Calculated product of resistivity and mean free path and Drude plasma energy for 6 elemental crystals are tabulated here. Method: WC, program: Elk. Geometries come from an earlier relaxation with PBE.

```
crystal	structure	resistivity × mean free path (×10⁻¹⁶ Ω m²)	Drude plasma energy (eV)
Nb	bcc	4.0	9.123
Rh	fcc	3.3	9.854
Pd	fcc	4.3	7.069
Cu	fcc	6.8	8.874
Na	bcc	14.2	5.946
Ta	bcc	4.2	8.794
```

Crystals with a higher Drude plasma energy mostly have a smaller product of resistivity and mean free path. Cu and Pd run against this: Cu has the higher Drude plasma energy (8.874 eV against 7.069 eV), yet its product of resistivity and mean free path is larger, 6.8 ×10⁻¹⁶ Ω m² against 4.3 ×10⁻¹⁶ Ω m². The Drude plasma energy is highest for Rh and lowest for Na, at 9.854 eV and 5.946 eV.